The table below lists the bulk modulus, formation energy, density and volume per atom of 11 crystals that contain niobium, all calculated with MACE-MPA-0 in MACE.

| crystal | bulk modulus (GPa) | formation energy (eV/atom) | density (g/cm³) | volume per atom (Å³) |
|---|---|---|---|---|
| NbCo6W (P-6m2) | 249 | -0.1031 | 11.0 | 11.915 |
| Ti2Ta3NbC6 (C2) | 328 | -0.7596 | 10.2 | 10.882 |
| Ta2Nb2AsP3 (Cm) | 208 | -0.8356 | 9.3 | 15.967 |
| NbAg2OsO6 (R-3) | 169 | -1.3455 | 8.1 | 12.153 |
| Ti2TaNbC4 (P4/mmm) | 308 | -0.7802 | 8.1 | 10.742 |
| LuNbO4 (P2/c) | 148 | -3.2984 | 7.6 | 12.067 |
| Ba4HfNb3O12 (Im-3m) | 152 | -3.0434 | 6.9 | 14.496 |
| Ta4Nb2O15 (Cm) | 112 | -2.8651 | 6.8 | 13.370 |
| ZrHfTiNbO8 (Pm) | 137 | -3.2203 | 6.6 | 11.331 |
| Ba2LaNbO6 (C2/m) | 119 | -3.1339 | 6.0 | 16.674 |
| Ti2NbAl3 (P-3m1) | 123 | -0.2672 | 4.5 | 16.464 |

On the whole, bulk modulus and density go together here: where the bulk modulus is higher, the density is usually higher too. Counterexample: Ti2NbAl3, bulk modulus 123 GPa, density 4.5 g/cm³, against Ta4Nb2O15, bulk modulus 112 GPa, density 6.8 g/cm³. The bulk modulus is higher for Ti2NbAl3, the density lower. Of all entries, Ti2Ta3NbC6 has the highest bulk modulus at 328 GPa, and Ta4Nb2O15 has the lowest bulk modulus at 112 GPa.